The table below lists the band gaps of 7 crystals of space group Ia-3, as calculated with LDA in CP2K 2026.2. Relaxation of the crystal structures was carried out in advance with PBEsol. Of the quantities listed, only the mean atomic mass is independent of the calculations, since it is fixed by the formula.

```
crystal,band gap (eV),mean atomic mass (u)
Si,0.00,28.1
Ge,0.00,72.6
Ga2O3,2.37,37.5
C,2.42,12.0
La2O3,3.41,65.2
Sc2O3,3.77,27.6
Y2O3,4.09,45.2
```

The series Sc2O3 3.77 eV, Y2O3 4.09 eV, La2O3 3.41 eV, in which one element descends its group, shows a band gap that changes direction along the way. In these data, knowledge of the mean atomic mass gives little indication of the band gap. For Si and Sc2O3 the mean atomic mass is practically the same (28.1 u and 27.6 u), whereas the band gap is not (0.00 eV and 3.77 eV). As a rule, LDA gives band gaps that are smaller than measured.